**Maximum shift of a host atom, outward shift of the neighbours and defect formation energy of molybdenum vacancies**

The table below lists the maximum shift of a host atom, outward shift of the neighbours and defect formation energy of 13 molybdenum vacancies, all calculated with PET-OMat-S+D3(BJ) in UPET.

```
crystal,crystal structure,defect,max. shift of a host atom (Å),mean outward shift of neighbours (Å),defect formation energy (eV)
MoTeS,P-3m1,"Mo vacancy (next to 6 S), cell of 35 atoms",0.2,0.08,5.5
Mo4Se7S,P3m1,"Mo vacancy (site 1 of 4), cell of 35 atoms",0.2,-0.02,5.2
MoSeS,Cm,"Mo vacancy (site 2 of 3), cell of 26 atoms",0.1,-0.02,6.0
WMo3S8,Imm2,"Mo vacancy (site 2 of 2), cell of 23 atoms",0.0,-0.03,6.6
WMoS4,P-6m2,"Mo vacancy, cell of 23 atoms",0.0,-0.03,6.6
WMoTeSe3,P3m1,"Mo vacancy (next to 6 Se), cell of 35 atoms",0.1,-0.04,4.7
WMoSe4,P-6m2,"Mo vacancy, +0.75% biaxial strain in the (0001) plane, cell of 23 atoms",0.0,-0.05,4.9
Mo4SeS7,P3m1,"Mo vacancy (site 3 of 4), cell of 47 atoms",0.2,-0.05,5.5
Mo2TeS3,P3m1,"Mo vacancy (next to 3 S and 3 Te), cell of 23 atoms",0.2,-0.05,3.8
Mo2TeSe3,P3m1,"Mo vacancy (next to 3 Se and 3 Te), cell of 23 atoms",0.1,-0.05,3.5
WMoSe3S,P3m1,"Mo vacancy, −2% biaxial strain in the (0001) plane, cell of 23 atoms",0.1,-0.06,4.7
WMoSe2S2,P3m1,"Mo vacancy (next to 6 Se), cell of 35 atoms",0.1,-0.08,4.7
Li2Mo6P3Cl3,Pm,"Mo vacancy (site 2 of 6), cell of 27 atoms",0.6,-0.09,1.1
```

Crystals with a higher defect formation energy tend to have a larger outward shift of the neighbours as well. An example of an exception is provided by the Mo vacancy in WMo3S8 and the Mo vacancy in MoTeS. The defect formation energy is higher for the Mo vacancy in WMo3S8 (6.6 eV) than for the Mo vacancy in MoTeS (5.5 eV), but the outward shift of the neighbours is smaller for the Mo vacancy in WMo3S8, at -0.03 Å against 0.08 Å. Among these crystals, the Mo vacancy in MoTeS has the largest outward shift of the neighbours, at 0.08 Å, while the Mo vacancy in Li2Mo6P3Cl3 has the smallest, at -0.09 Å. The defect energies are for neutral defects, with atoms exchanged with the pure elements.